# Films with (001) faces: calculated surface energy, mean nearest-neighbour distance and work function

For 12 films with (001) faces, the surface energy, mean nearest-neighbour distance and work function were calculated with PBE using the unnamed code, and the results are collected in the table below.

```
crystal        crystal structure    film  surface energy (J/m²)  mean nearest-neighbour distance (Å)  work function (eV)
Al3Ag(001)                  P2/c  12.1 Å                   0.75                                2.826               4.064
Al6Co(001)                  C2/m  12.7 Å                   0.94                                2.596               4.027
Ni3Sn2(001)                 Pnma  12.3 Å                   1.11                                2.541               4.571
FeGe(001)                  P2_13   7.0 Å                   1.26                                2.388               4.408
NbC(001)               rock salt   9.0 Å                   1.42                                2.145               3.564
ZrSi2(001)                  Cmcm   7.4 Å                   1.51                                2.526               4.291
Al9Ir2(001)               P2_1/c   8.7 Å                   1.58                                2.499               4.353
NiPdSi2(001)              P2_1/m  17.8 Å                   1.64                                2.336               4.609
Co2PtSi6(001)               Immm   5.8 Å                   1.65                                2.295               4.831
ZrHfN2(001)                 Pmmn  16.5 Å                   2.01                                2.259               3.432
RuSi(001)                  P2_13  11.8 Å                   2.11                                2.406               4.647
HfTiN2(001)                 Pmmn  18.7 Å                   2.67                                2.157               3.642
```

HfTiN2(001) tops the table for surface energy with 2.67 J/m², while Al3Ag(001) comes last with 0.75 J/m². As a rule, though not in every case, the surface energy is lower where the mean nearest-neighbour distance is larger. For RuSi(001) and NbC(001) the pattern is reversed: RuSi(001) has the larger mean nearest-neighbour distance (2.406 Å vs 2.145 Å) but the higher surface energy (2.11 J/m² vs 1.42 J/m²). A near-identical mean nearest-neighbour distance, 2.145 Å for NbC(001) and 2.157 Å for HfTiN2(001), does not bring a similar surface energy. The values are 1.42 J/m² and 2.67 J/m². The 3 crystals that contain aluminium have a mean surface energy of 1.09 J/m², compared with 1.71 J/m² for the rest.